Listed below are the density of states near the Fermi level and work function of 16 films that contain lanthanum. All values were calculated at the PBEsol level, with VASP 6.6.1 used throughout. Prior to these calculations, the structures were relaxed with PBE.

<table>
<tr><th>crystal</th><th>crystal structure</th><th>film</th><th>DOS within 0.2 eV of the Fermi level (states/eV per atom)</th><th>work function (eV)</th></tr>
<tr><td>LaSe(001)</td><td>rock salt</td><td>18.3 Å</td><td>0.6</td><td>2.546</td></tr>
<tr><td>LaCeAl2Si2(010)</td><td>Imm2</td><td>4.3 Å</td><td>1.6</td><td>3.129</td></tr>
<tr><td>LaNiC2(010)</td><td>–</td><td>9 Å, C at the surface</td><td>0.5</td><td>3.451</td></tr>
<tr><td>LaPtGe(110)</td><td>I4_1md</td><td>7.6 Å</td><td>0.7</td><td>3.611</td></tr>
<tr><td>LaAl2Ge2(11-20)</td><td>P-3m1</td><td>6.5 Å</td><td>0.3</td><td>3.692</td></tr>
<tr><td>Ca3La2Si10(11-20)</td><td>–</td><td>10 Å, La at the surface</td><td>0.3</td><td>3.781</td></tr>
<tr><td>LaNi2P2(100)</td><td>I4/mmm</td><td>8.0 Å</td><td>0.7</td><td>3.964</td></tr>
<tr><td>LaNiSnH2(11-20)</td><td>P6_3/mmc</td><td>8.9 Å</td><td>0.5</td><td>3.978</td></tr>
<tr><td>LaCu2Ge2(100)</td><td>I4/mmm</td><td>8.5 Å</td><td>0.5</td><td>3.989</td></tr>
<tr><td>LaRuSi3(100)</td><td>I4mm</td><td>8.5 Å</td><td>0.5</td><td>4.053</td></tr>
<tr><td>LaAl3Au(100)</td><td>I4mm</td><td>8.8 Å</td><td>0.7</td><td>4.069</td></tr>
<tr><td>LaIr2Si2(100)</td><td>I4/mmm</td><td>4.1 Å</td><td>0.7</td><td>4.148</td></tr>
<tr><td>LaPt2SiGe(100)</td><td>P4/nmm</td><td>4.4 Å</td><td>0.8</td><td>4.174</td></tr>
<tr><td>LaIrSi3(100)</td><td>I4mm</td><td>4.3 Å</td><td>0.7</td><td>4.187</td></tr>
<tr><td>LaIrGe3(100)</td><td>I4mm</td><td>8.9 Å</td><td>0.5</td><td>4.190</td></tr>
<tr><td>La2Ni2SiC3(010)</td><td>–</td><td>9 Å, Si at the surface</td><td>0.6</td><td>4.236</td></tr>
</table>

The work function and the density of states near the Fermi level appear to be unrelated within this set.